The Fermi velocity and density of states near the Fermi level of 15 crystals of two elements were calculated with vdW-DF-cx by means of SIESTA. The values are reported in the table below. The crystal structures had been relaxed beforehand with PBE. No calculation enters the mean atomic mass, which is fixed by the formula of each crystal.

| crystal | mean Fermi velocity (×10⁵ m/s) | DOS within 0.2 eV of the Fermi level (states/eV per atom) | mean atomic mass (u) |
|---|---|---|---|
| Ga2Co (P4/mmm) | 4.909 | 0.5 | 66.1 |
| Ni2Pd (P-3m1) | 2.406 | 1.8 | 74.6 |
| Al2H (R-3m) | 12.184 | 0.3 | 18.3 |
| FeCu (I4_1/amd) | 3.092 | 0.9 | 59.7 |
| Fe3Pt (Cu3Au type) | 2.937 | 1.1 | 90.7 |
| MnPd3 (Cu3Au type) | 3.267 | 1.0 | 93.5 |
| MnNi3 (Cu3Au type) | 2.194 | 1.1 | 57.8 |
| V2H (C2/m) | 3.383 | 0.7 | 34.3 |
| TaC (rock salt) | 9.542 | 0.3 | 96.5 |
| CoCu (I4_1/amd) | 2.848 | 1.0 | 61.2 |
| NbN (NiAs type) | 4.529 | 0.2 | 53.5 |
| NiPd (Pmmn) | 2.150 | 1.7 | 82.6 |
| CuPt (I4_1/amd) | 2.858 | 0.8 | 129.3 |
| CoN (zinc blende) | 4.959 | 0.7 | 36.5 |
| SiC (rock salt) | 5.055 | 0.2 | 20.0 |

When the 3 crystals that contain nickel are taken separately, their densities of states near the Fermi level average 1.5 states/eV per atom. The other crystals average 0.6 states/eV per atom. A tendency is seen for the density of states near the Fermi level to decrease as the Fermi velocity increases: crystals with a higher Fermi velocity mostly show a lower density of states near the Fermi level. The tendency does not hold for MnPd3 and CuPt. Here MnPd3 has the higher Fermi velocity (3.267 ×10⁵ m/s, against 2.858 ×10⁵ m/s for CuPt), but its density of states near the Fermi level, 1.0 states/eV per atom, is higher than the 0.8 states/eV per atom found for CuPt. A further exception is provided by Al2H and NbN. The higher Fermi velocity is found for Al2H (12.184 ×10⁵ m/s against 4.529 ×10⁵ m/s), yet its density of states near the Fermi level of 0.3 states/eV per atom is higher than the 0.2 states/eV per atom obtained for NbN.